Crystals of space group Pm that contain sulfur and their band gap, lattice parameter b and volume per atom

Below are 7 crystals of space group Pm that contain sulfur. We calculated their band gap, lattice parameter b and volume per atom with r2SCAN+D3(BJ)-ATM, using the unnamed plane-wave code.

```
crystal     band gap (eV)  b (Å)  volume per atom (Å³)
As2SeSBrCl           1.47   3.71                24.328
TiSnSe2S2            0.00   3.59                23.225
ZrHfSn2S8            1.35   3.65                23.151
ZrTiSe3S3            0.76   3.59                21.346
ZrTiS6               0.87   3.52                19.836
Zr4S5O3              1.02   3.45                18.520
ReMoS4               0.00   3.15                17.968
```

Of all crystals in the table, As2SeSBrCl has the largest lattice parameter b (3.71 Å). ReMoS4 has the smallest lattice parameter b (3.15 Å). As a rule, a larger lattice parameter b comes with a larger volume per atom. There may be exceptions. Not all crystals follow it. ZrHfSn2S8 has a larger lattice parameter b than TiSnSe2S2, 3.65 Å versus 3.59 Å. Its volume per atom, however, is smaller: 23.151 Å³ versus 23.225 Å³.